Calculated outward shift of the neighbours and density of states near the Fermi level of copper vacancies

This table summarises the outward shift of the neighbours and density of states near the Fermi level of 10 copper vacancies. The values are not measured but were calculated with PBE in VASP.

```
crystal,crystal structure,defect,mean outward shift of neighbours (Å),DOS within 0.4 eV of the Fermi level (states/eV per atom)
SrCu2Sb2,P4/nmm,"Cu vacancy (5-fold site), cell of 29 atoms",-0.07,0.33
CuAuSn2,R3,"Cu vacancy (site 2 of 3), cell of 23 atoms",-0.05,0.39
Zr4CuHg,P4/mmm,"Cu vacancy, cell of 23 atoms",-0.04,0.86
Al5Cu2AgIr2,Cm,"Cu vacancy (10-fold site), cell of 29 atoms",-0.03,0.38
MgCuSn,half-Heusler,"Cu vacancy, cell of 23 atoms",-0.03,0.36
CuPt,R-3m,"Cu vacancy, cell of 31 atoms",-0.02,0.57
ZnBe4Cu,F-43m,"Cu vacancy, cell of 47 atoms",-0.01,0.16
LiCu3,I4/mmm,"Cu vacancy (site 2 of 2), cell of 31 atoms",-0.01,0.32
InCuAu2,P4/mmm,"Cu vacancy, +1% biaxial strain in the (001) plane, cell of 31 atoms",0.00,0.30
CuSnPF,P4/mmm,"Cu vacancy, cell of 31 atoms",0.06,0.17
```

Crystals with a larger outward shift of the neighbours tend, on the whole, to have a lower density of states near the Fermi level. The Cu vacancy in CuPt departs from this tendency. Its outward shift of the neighbours is larger than that of the Cu vacancy in SrCu2Sb2 (-0.02 Å against -0.07 Å), yet its density of states near the Fermi level is higher (0.57 states/eV per atom against 0.33 states/eV per atom). At the extremes of the table are the Cu vacancy in CuSnPF, whose outward shift of the neighbours of 0.06 Å is the largest outward shift of the neighbours listed, and the Cu vacancy in SrCu2Sb2, whose outward shift of the neighbours of -0.07 Å is the smallest outward shift of the neighbours.